The values below are calculated, not measured. They give the distance to the site's neighbours, density of states near the Fermi level and change in volume per atom of 15 point defects in crystals that contain tungsten, from rev-vdW-DF2 runs in VASP 6.6.1.

```
crystal,crystal structure,defect,mean distance to neighbours (Å),DOS within 0.4 eV of the Fermi level (states/eV per atom),change in volume (%)
TaWTe2Se2,P3m1,25% I,2.850,0.636,-0.11
PtWTeS3,P3m1,"Fe-doped, cell of 24 atoms",2.514,0.600,-1.27
TiWTe4,P-6m2,"Sb-doped, cell of 24 atoms",2.770,0.580,-0.55
WAsI,Pm,12.5% Nb,2.836,0.500,1.46
TaWSe2S2,P3m1,12.5% P,2.427,0.483,-0.08
WMoTe3Se,Pm,16.7% Bi,2.902,0.444,-0.03
Ti2WMoTe8,P3m1,"I-doped, cell of 36 atoms",2.819,0.437,0.56
TaWSe4,P-3m1,"As-doped, cell of 36 atoms",2.584,0.394,-0.10
TaWTe4,P-6m2,"Bi-doped, cell of 24 atoms",3.028,0.367,3.96
TaWSe3S,P3m1,"Te-doped, cell of 24 atoms",2.791,0.356,3.12
TaWS4,P-3m1,12.5% As,2.800,0.339,0.27
VWS4,P-6m2,"Ta-doped, cell of 24 atoms",2.431,0.320,1.84
NbW3Se6S2,P3m1,"Te-doped, cell of 36 atoms",2.721,0.265,1.11
NbWMo2S8,Pmm2,"Sb-doped, cell of 24 atoms",2.589,0.209,4.42
ZrWTe2Se2,P3m1,"Ga-doped, cell of 24 atoms",2.767,0.205,1.27
```

The density of states near the Fermi level is highest for TaWTe2Se2 with 25% I (0.636 states/eV per atom) and lowest for Ga-doped ZrWTe2Se2 (0.205 states/eV per atom). Crystals with a larger change in volume per atom mostly have a lower density of states near the Fermi level. There are exceptions. Compare WAsI with 12.5% Nb and As-doped TaWSe4: change in volume per atom 1.46 % and -0.10 %, density of states near the Fermi level 0.500 states/eV per atom and 0.394 states/eV per atom. Here the crystal with the larger change in volume per atom has the higher density of states near the Fermi level, against the trend.